Table of density, formation energy and net spin moment per atom for crystals of space group P-3m1

This table covers 9 crystals of space group P-3m1. Its columns hold the density, formation energy and net spin moment per atom, which we obtain from PBEsol calculations in VASP.

| crystal | density (g/cm³) | formation energy (eV/atom) | net moment per atom (μB) |
|---|---|---|---|
| Fe5Pt | 10.7 | 0.12 | 2.213 |
| Mn2Fe3Co | 8.6 | 0.10 | 1.766 |
| Fe8Ni3Cu | 8.6 | 0.09 | 1.817 |
| V2Ge2Te5 | 6.6 | -0.10 | 0.457 |
| TiV2Fe3 | 7.5 | -0.26 | 0.249 |
| KEuAg2As2 | 6.3 | -0.56 | 1.049 |
| SrEuAg2As2 | 7.2 | -0.81 | 1.165 |
| Li2FeO2 | 4.0 | -1.49 | 0.800 |
| Nd2S3 | 5.4 | -1.97 | 1.200 |

On the whole, the crystals with the higher formation energy also have the higher density. V2Ge2Te5 and TiV2Fe3 break the tendency. The formation energy is higher for V2Ge2Te5 (-0.10 eV/atom, against -0.26 eV/atom), while the density is lower for V2Ge2Te5 (6.6 g/cm³, against 7.5 g/cm³). The density ranges from 4.0 g/cm³ for Li2FeO2 to 10.7 g/cm³ for Fe5Pt.